# Band gaps for a set of crystals that contain silicon

The values of band gaps in this table are calculated, not measured. They come from revPBE runs in VASP 6.6.1 for 8 crystals that contain silicon. The geometries used here come from an earlier relaxation with PBE. The column of mean atomic mass comes from the formula, not from the calculations.

| crystal | structure | mean atomic mass (u) | band gap (eV) |
|---|---|---|---|
| Si3N4 | P6_3/m | 20.04 | 4.299 |
| Zr3Si3N8 | P-6 | 33.57 | 2.171 |
| SiGe | Pmma | 50.36 | 0.323 |
| FeSi | P2_13 | 41.97 | 0.156 |
| Zr3WSi5Ge3 | P2 | 67.99 | 0.000 |
| Ta3Ir4MoSi4 | Pm | 126.67 | 0.000 |
| MoSiC2 | P6_3mc | 37.01 | 0.000 |
| HfVSi4 | Amm2 | 56.96 | 0.000 |

Crystals with a higher mean atomic mass mostly have a smaller band gap. The tendency has exceptions. Compare SiGe with MoSiC2. The mean atomic mass of SiGe is higher, at 50.36 u versus 37.01 u. Its band gap, at 0.323 eV versus 0.000 eV, is larger all the same.